The following table gives calculated values for 9 crystals that contain chromium: the net spin moments per atom, obtained with RPBE in VASP. The structures used here come from an earlier relaxation with PBEsol. Unlike the other columns, the mean atomic mass comes from the formula alone and was not calculated.

```
crystal    structure  net moment per atom (μB)  mean atomic mass (u)
CrIr3Si4          R3                      0.11                 92.62
Ta5Cr2WN8       C2/m                      0.09                 81.54
Cr2TeSe         Amm2                      0.00                 77.64
Rb3CrF6       I4/mmm                      0.30                 42.24
CrAs2O6        P-31m                      0.34                 33.09
Cr4CoCuO8      F-43m                      1.00                 32.75
CrMoB4          Immm                      0.26                 31.86
ScCrF5          Immm                      0.57                 27.42
CrB2          P6/mmm                      0.34                 24.54
```

The largest net spin moment per atom belongs to Cr4CoCuO8, at 1.00 μB. The smallest net spin moment per atom belongs to Cr2TeSe, at 0.00 μB. The net spin moment per atom mostly runs against the mean atomic mass: crystals with a higher mean atomic mass generally show a smaller net spin moment per atom. The trend does not hold for Cr4CoCuO8 and CrB2. Although Cr4CoCuO8 has the higher mean atomic mass, 32.75 u compared with 24.54 u, its net spin moment per atom of 1.00 μB is larger than that of CrB2, 0.34 μB. The mean atomic mass of CrAs2O6 (33.09 u) is close to that of Cr4CoCuO8 (32.75 u). Their net spin moment per atom, however, differs clearly, at 0.34 μB against 1.00 μB.